Crystals that contain carbon: calculated bulk modulus and elastic constant C11

Using SevenNet at the SevenNet-0 level, we have calculated the bulk modulus and elastic constant C11 of 11 crystals that contain carbon. The results are collected in the table below. The mean atomic mass is not a calculated quantity but follows directly from the chemical formula.

| crystal | structure | bulk modulus (GPa) | mean atomic mass (u) | C11 (GPa) |
|---|---|---|---|---|
| Mn6InSnC2 | P4/mmm | 169.4 | 59 | 224.22 |
| CaFeCO2 | P4/mmm | 166.8 | 28 | 266.89 |
| Mn6AlGaC2 | P4/mmm | 147.3 | 45 | 247.25 |
| TiWC2 | P4/mmm | 342.6 | 64 | 420.08 |
| Nb6CN2 | P312 | 268.5 | 66 | 354.93 |
| TiNbInC | P6_3mc | 133.6 | 67 | 192.08 |
| TaNb3CN3 | P3m1 | 218.8 | 64 | 251.72 |
| GaMo4P2C | P-3m1 | 238.8 | 66 | 286.18 |
| TaC | P-62m | 310.0 | 96 | 390.68 |
| Nb2WCN2 | P3m1 | 268.2 | 68 | 420.02 |
| Sr6SeCN2 | P4/mmm | 42.9 | 64 | 87.80 |

Across the table, the bulk modulus spans from 42.9 GPa in Sr6SeCN2 up to 342.6 GPa in TiWC2. On the whole, the data show a positive tendency, with a higher elastic constant C11 mostly found alongside a higher bulk modulus. Mn6InSnC2 and CaFeCO2 run counter to this tendency. The bulk modulus of Mn6InSnC2 (169.4 GPa) exceeds that of CaFeCO2 (166.8 GPa), whereas the elastic constant C11 of Mn6InSnC2 (224.22 GPa) is lower than that of CaFeCO2 (266.89 GPa).